### Computed values of mean nearest-neighbour distance and surface energy for films with (100) faces that contain indium

The table below lists the mean nearest-neighbour distance and surface energy of 12 films with (100) faces that contain indium, all of which were calculated with PET-OMat-S in UPET.

| crystal | crystal structure | film | mean nearest-neighbour distance (Å) | surface energy (J/m²) |
|---|---|---|---|---|
| InSb(100) | I-4m2 | 17.9 Å | 3.03 | 0.25 |
| InBi(100) | P4/nmm | 14.9 Å | 3.18 | 0.28 |
| Ga2In3(100) | I4/mmm | 6.9 Å | 2.98 | 0.36 |
| In2AsP(100) | Pmn2_1 | 4.3 Å | 2.55 | 0.41 |
| MgIn3(100) | I4/mmm | 4.6 Å | 3.23 | 0.48 |
| AlInBAs3(100) | Imm2 | 7.6 Å | 2.32 | 0.49 |
| Ga2InAs2P(100) | I-4m2 | 6.1 Å | 2.48 | 0.57 |
| SrAl2In2(100) | Imm2 | 4.7 Å | 2.90 | 0.58 |
| La2InNi2(100) | P4/mbm | 7.5 Å | 2.64 | 0.95 |
| In2O3(100) | Pbcn | 4.0 Å | 2.13 | 1.06 |
| InPd3(100) | I4/mmm | 4.1 Å | 2.74 | 1.30 |
| InAlN2(100) | Pna2_1 | 11.4 Å | 1.92 | 1.60 |

At 1.60 J/m², the surface energy of InAlN2(100) is the highest in the table, whereas InSb(100) has the lowest surface energy, with 0.25 J/m². In most cases, the crystals with a higher surface energy are the ones whose mean nearest-neighbour distance is smaller, so the two properties tend to change in opposite directions. Not all crystals fit this pattern, as the case of InPd3(100) and AlInBAs3(100) shows: the surface energy of InPd3(100) is higher (1.30 J/m² against 0.49 J/m²), while its mean nearest-neighbour distance is larger (2.74 Å against 2.32 Å).